Values for density, volume per atom and shear modulus of 15 crystals of space group C2/c come from MACE-MPA-0 calculations run in MACE 0.3.16.

| crystal | density (g/cm³) | volume per atom (Å³) | shear modulus (GPa) |
|---|---|---|---|
| Fe4B3 | 7.135 | 8.51 | 137.7 |
| Co2Ir | 14.078 | 12.19 | 123.6 |
| YSc2In2N5 | 6.208 | 12.80 | 107.6 |
| LaScO3 | 5.677 | 13.56 | 72.8 |
| Ga2Si2O7 | 4.064 | 11.43 | 65.7 |
| MgZnSi2O6 | 3.505 | 11.46 | 60.5 |
| Li3Ni2SbO6 | 4.938 | 9.98 | 56.6 |
| PtAs2 | 9.287 | 20.56 | 51.8 |
| ScNbO4 | 4.874 | 11.46 | 48.2 |
| Fe2Pd | 9.010 | 13.40 | 38.7 |
| Sr2ZnPd2 | 6.096 | 24.70 | 21.0 |
| SnPb2TeS2 | 6.848 | 29.29 | 18.8 |
| NaLiAg2O2 | 5.188 | 14.81 | 18.2 |
| CuAg2O3 | 6.687 | 13.55 | 13.8 |
| LaNbSe4 | 5.574 | 27.19 | 13.3 |

Fe4B3 has the highest shear modulus (137.7 GPa), LaNbSe4 the lowest (13.3 GPa). A higher shear modulus usually goes with a smaller volume per atom. LaScO3 and ScNbO4 go against this: LaScO3 has the higher shear modulus (72.8 GPa vs 48.2 GPa), yet its volume per atom is larger (13.56 Å³ vs 11.46 Å³).